### Elastic constant C12, elastic constant C11, shear modulus and elastic constant C13 across crystals of two elements

We calculated the elastic constant C12, elastic constant C11, shear modulus and elastic constant C13 of 11 crystals of two elements with PBEsol, using the unnamed plane-wave code, and collect the values below.

```
crystal  structure  C12 (GPa)  C11 (GPa)  shear modulus (GPa)  C13 (GPa)
IrO2        rutile     280.55        334                104.8        217
Pd2Pt7       P-31m     228.67        379                 69.8        209
TaNi        P4/nmm     205.64        298                 87.0        181
Nb8Sn       I4/mmm     164.49        210                 39.0        139
InPd5        P-62m     155.14        266                 54.2        130
TaRh        P4/mmm     148.54        428                 95.1        193
PtAs     NiAs type     140.31        193                 26.6        122
PtSn     NiAs type     136.65        187                 47.5         96
PtSb     NiAs type     125.34        183                 35.0        100
PtBi     NiAs type     108.41        157                 34.2         87
AlP      NiAs type      72.95        178                 49.8         76
```

As the elastic constant C11 grows, the shear modulus tends to grow with it, though not in every case. PtAs and AlP go against this tendency. PtAs has the higher elastic constant C11 (193 GPa against 178 GPa), yet its shear modulus, 26.6 GPa, is lower than that of AlP, 49.8 GPa. Each step in PtAs 26.6 GPa, PtSb 35.0 GPa, PtBi 34.2 GPa takes one element one period further down its group, yet the shear modulus goes up at some steps and down at others.